Point defects in crystals that contain niobium and their substitution energy, change in volume per atom and maximum gap near the Fermi level

The following table holds calculated substitution energy, change in volume per atom and maximum gap near the Fermi level for 11 point defects in crystals that contain niobium. The unnamed code was used with r2SCAN+D3(BJ) for all of them.

```json
[
  {"crystal": "KNbO3", "crystal structure": "Amm2", "defect": "Ge-doped, cell of 40 atoms", "substitution energy (eV)": 6.884, "change in volume (%)": -2.62, "max. gap near the Fermi level (eV)": 2.23},
  {"crystal": "NbS3", "crystal structure": "P-1", "defect": "Ti-doped, cell of 32 atoms", "substitution energy (eV)": -0.551, "change in volume (%)": -0.89, "max. gap near the Fermi level (eV)": 0.31},
  {"crystal": "LaYNb2O8", "crystal structure": "C2", "defect": "Ti-doped, cell of 24 atoms", "substitution energy (eV)": 1.945, "change in volume (%)": -0.81, "max. gap near the Fermi level (eV)": 3.92},
  {"crystal": "NaLiNb2O6", "crystal structure": "R3", "defect": "H-doped, cell of 40 atoms", "substitution energy (eV)": 4.904, "change in volume (%)": -0.14, "max. gap near the Fermi level (eV)": 3.27},
  {"crystal": "Mg3Nb6O11", "crystal structure": "P-3m1", "defect": "Ta-doped, cell of 40 atoms", "substitution energy (eV)": -0.033, "change in volume (%)": 0.00, "max. gap near the Fermi level (eV)": 0.43},
  {"crystal": "Ba3Nb2O8", "crystal structure": "R-3m", "defect": "Ta-doped, cell of 26 atoms", "substitution energy (eV)": -0.465, "change in volume (%)": 0.09, "max. gap near the Fermi level (eV)": 5.30},
  {"crystal": "K3Ta2NbO9", "crystal structure": "P4/mmm", "defect": "Cl-doped, cell of 60 atoms", "substitution energy (eV)": 3.255, "change in volume (%)": 1.98, "max. gap near the Fermi level (eV)": 2.14},
  {"crystal": "HfNb3O6", "crystal structure": "R-3", "defect": "As-doped, cell of 40 atoms", "substitution energy (eV)": 6.951, "change in volume (%)": 2.13, "max. gap near the Fermi level (eV)": 0.72},
  {"crystal": "ScNbO4", "crystal structure": "P2/c", "defect": "Ca-doped, cell of 24 atoms", "substitution energy (eV)": 4.259, "change in volume (%)": 3.04, "max. gap near the Fermi level (eV)": 3.98},
  {"crystal": "NbGaO4", "crystal structure": "C2/m", "defect": "S-doped, cell of 36 atoms", "substitution energy (eV)": 4.125, "change in volume (%)": 3.17, "max. gap near the Fermi level (eV)": 2.94},
  {"crystal": "LiNbO3", "crystal structure": "R3c", "defect": "Ca-doped, cell of 40 atoms", "substitution energy (eV)": -0.732, "change in volume (%)": 3.40, "max. gap near the Fermi level (eV)": 3.47}
]
```

For these crystals, knowing the change in volume per atom does not help to guess the substitution energy. The highest substitution energy in the table belongs to As-doped HfNb3O6, at 6.951 eV. The lowest belongs to Ca-doped LiNbO3, at -0.732 eV. We consider neutral defects only. The defect energies refer to exchange of atoms with the pure elements.